Maximum shift of a host atom, outward shift of the neighbours and defect formation energy for indium vacancies

Below are maximum shift of a host atom, outward shift of the neighbours and defect formation energy of 9 indium vacancies, all computed with PET-MAD-S 1.6 in UPET 0.3.1.

| crystal | crystal structure | defect | max. shift of a host atom (Å) | mean outward shift of neighbours (Å) | defect formation energy (eV) |
|---|---|---|---|---|---|
| InAgTeSe | I2_12_12_1 | In vacancy, cell of 31 atoms | 0.557 | -0.31 | 3.1 |
| Ga4In3Sb6As | Cm | In vacancy (site 2 of 3), cell of 27 atoms | 0.481 | -0.33 | 2.6 |
| AlIn2SbP2 | P-3m1 | In vacancy, cell of 23 atoms | 0.418 | 0.11 | 0.9 |
| In6As5P | P3m1 | In vacancy (site 1 of 6), cell of 35 atoms | 0.299 | -0.23 | 4.0 |
| AlGaInAs3 | Pmm2 | In vacancy (site 1 of 2), cell of 23 atoms | 0.219 | -0.21 | 3.8 |
| GaIn2Te3 | P-3m1 | In vacancy, cell of 23 atoms | 0.177 | 0.04 | 0.4 |
| GaIn3Pt2 | P-4m2 | In vacancy (site 2 of 3), cell of 23 atoms | 0.131 | 0.05 | 1.7 |
| Zr2InC | P6_3/mmc | In vacancy, cell of 31 atoms | 0.039 | 0.00 | 2.6 |
| ZrTiInC | P-6m2 | In vacancy (next to 6 In and 6 Zr), cell of 31 atoms | 0.025 | 0.00 | 2.5 |

By and large, the crystals with the larger outward shift of the neighbours are those with the lower defect formation energy. Against this tendency, the outward shift of the neighbours of the In vacancy in AlGaInAs3 exceeds that of the In vacancy in Ga4In3Sb6As (-0.21 Å against -0.33 Å), while its defect formation energy is higher: 3.8 eV against 2.6 eV.

All defects are neutral, with energies referring to atoms exchanged with the pure elements.